## Crystals that contain vanadium, with calculated net spin moment per atom, density of states near the Fermi level, mean nearest-neighbour distance and degree of spin polarisation near the Fermi level

For 10 crystals that contain vanadium we calculated the net spin moment per atom, density of states near the Fermi level, mean nearest-neighbour distance and degree of spin polarisation near the Fermi level with rev-vdW-DF2, using VASP, and collected the results in the table below.

```json
[
  {"crystal": "Hf2VSe6", "structure": "P-3m1", "net moment per atom (μB)": 0.12, "DOS within 0.2 eV of the Fermi level (states/eV per atom)": 0.30, "mean nearest-neighbour distance (Å)": 2.62, "degree of spin polarisation (%)": 66.29},
  {"crystal": "VMoTe2Se2", "structure": "P-6m2", "net moment per atom (μB)": 0.16, "DOS within 0.2 eV of the Fermi level (states/eV per atom)": 0.33, "mean nearest-neighbour distance (Å)": 2.62, "degree of spin polarisation (%)": 19.50},
  {"crystal": "ZrVSnSe6", "structure": "P3m1", "net moment per atom (μB)": 0.12, "DOS within 0.2 eV of the Fermi level (states/eV per atom)": 0.38, "mean nearest-neighbour distance (Å)": 2.65, "degree of spin polarisation (%)": 62.84},
  {"crystal": "ZrNbVS6", "structure": "P3m1", "net moment per atom (μB)": 0.12, "DOS within 0.2 eV of the Fermi level (states/eV per atom)": 0.45, "mean nearest-neighbour distance (Å)": 2.47, "degree of spin polarisation (%)": 33.13},
  {"crystal": "V2Te3Se", "structure": "P3m1", "net moment per atom (μB)": 0.29, "DOS within 0.2 eV of the Fermi level (states/eV per atom)": 0.48, "mean nearest-neighbour distance (Å)": 2.63, "degree of spin polarisation (%)": 26.56},
  {"crystal": "HfVSe4", "structure": "C2/m", "net moment per atom (μB)": 0.18, "DOS within 0.2 eV of the Fermi level (states/eV per atom)": 0.51, "mean nearest-neighbour distance (Å)": 2.56, "degree of spin polarisation (%)": 72.80},
  {"crystal": "HfVTe4", "structure": "P2/m", "net moment per atom (μB)": 0.23, "DOS within 0.2 eV of the Fermi level (states/eV per atom)": 0.55, "mean nearest-neighbour distance (Å)": 2.77, "degree of spin polarisation (%)": 62.67},
  {"crystal": "VS2", "structure": "P6_3/mmc", "net moment per atom (μB)": 0.25, "DOS within 0.2 eV of the Fermi level (states/eV per atom)": 0.56, "mean nearest-neighbour distance (Å)": 2.35, "degree of spin polarisation (%)": 34.80},
  {"crystal": "VGe2Bi", "structure": "R3m", "net moment per atom (μB)": 0.36, "DOS within 0.2 eV of the Fermi level (states/eV per atom)": 0.68, "mean nearest-neighbour distance (Å)": 2.63, "degree of spin polarisation (%)": 4.27},
  {"crystal": "VCoN2Cl2", "structure": "P-6m2", "net moment per atom (μB)": 0.56, "DOS within 0.2 eV of the Fermi level (states/eV per atom)": 0.95, "mean nearest-neighbour distance (Å)": 2.03, "degree of spin polarisation (%)": 42.85}
]
```

As a rule, the density of states near the Fermi level is higher where the net spin moment per atom is larger. This is a tendency, not a strict law. VMoTe2Se2 and ZrNbVS6 are an example where the tendency fails: the net spin moment per atom of VMoTe2Se2 is larger (0.16 μB against 0.12 μB), and still its density of states near the Fermi level, 0.33 states/eV per atom, is lower than the 0.45 states/eV per atom found for ZrNbVS6. Averaging the net spin moment per atom over the 5 crystals that contain selenium gives 0.17 μB. The same average over the other crystals gives 0.30 μB.